Below are mean nearest-neighbour distance and surface energy of 7 films with (001) faces. We calculated them with LAMMPS at the EAM level.

| crystal | crystal structure | film | mean nearest-neighbour distance (Å) | surface energy (J/m²) |
|---|---|---|---|---|
| WMo(001) | Imma | 13.5 Å | 2.717 | 2.399 |
| Ta(001) | bcc | 21.3 Å | 2.853 | 2.034 |
| TiCu(001) | P4/nmm | 11.8 Å | 2.602 | 1.806 |
| FeCoNi(001) | P2/m | 12.3 Å | 2.490 | 1.579 |
| Pd(001) | fcc | 9.9 Å | 2.702 | 1.364 |
| AgAu4(001) | C2/m | 12.3 Å | 2.775 | 1.276 |
| TiAl2(001) | I4_1/amd | 12.1 Å | 2.816 | 1.089 |

Of all entries, WMo(001) has the highest surface energy, 2.399 J/m². TiAl2(001) has the lowest one, 1.089 J/m². The table shows no clear link between mean nearest-neighbour distance and surface energy.